## The formation energy, mean nearest-neighbour distance and density of some crystals that contain cadmium

Below are 13 crystals that contain cadmium. Their formation energy, mean nearest-neighbour distance and density come from calculations with PET-MAD-S 1.6 in UPET 0.3.1. The mean atomic mass is not a calculated result. It follows from the formula.

```
crystal                   formation energy (eV/atom)  mean nearest-neighbour distance (Å)  density (g/cm³)  mean atomic mass (u)
Mg14AlCd (P-6m2)                               −0.01                                 3.11              2.3                  30.0
KCdF3 (cubic perovskite)                       −2.71                                 2.37              4.1                  41.7
SrCdF4 (P4/nmm)                                −3.38                                 2.40              5.3                  46.0
CdP4 (P2_1/c)                                  −0.13                                 2.27              3.8                  47.3
Mg4CdSe5 (I-4m2)                               −1.33                                 2.58              3.7                  60.4
ZnCd3S4 (Cm)                                   −0.86                                 2.45              4.6                  66.4
Zn3Cd2Se2S3 (R3m)                              −0.86                                 2.41              4.9                  67.5
BeCd2 (Amm2)                                    0.30                                 2.57              6.8                  77.9
MgCd3 (Cu3Au type)                             −0.06                                 3.10              7.1                  90.4
MgCd2HgSe4 (Cm)                                −0.81                                 2.62              5.6                  95.7
Cd6TeSe5 (Cm)                                  −0.73                                 2.67              5.5                  99.7
Mg2Cd2HgTe5 (R3m)                              −0.71                                 2.81              5.3                 111.2
CdHg3Pb2Te4Se2 (Cm)                            −0.36                                 2.78              7.3                 149.7
```

- The density is highest for CdHg3Pb2Te4Se2, at 7.3 g/cm³. It is lowest for Mg14AlCd, at 2.3 g/cm³.
- There is a trend in the table. Crystals with a higher mean atomic mass tend to have a higher density.
- Mg2Cd2HgTe5 and BeCd2 go against this trend. The mean atomic mass of Mg2Cd2HgTe5 is higher (111.2 u against 77.9 u). But its density is lower (5.3 g/cm³ against 6.8 g/cm³).
- Density is mass per volume. Mg2Cd2HgTe5 has heavier atoms, but its volume per atom is 34.675 Å³, while that of BeCd2 is 19.027 Å³. This is why Mg2Cd2HgTe5 is less dense.
- Of the crystals in the table, 3 contain mercury. On average, their density is 6.1 g/cm³. For the remaining ones it is 4.8 g/cm³.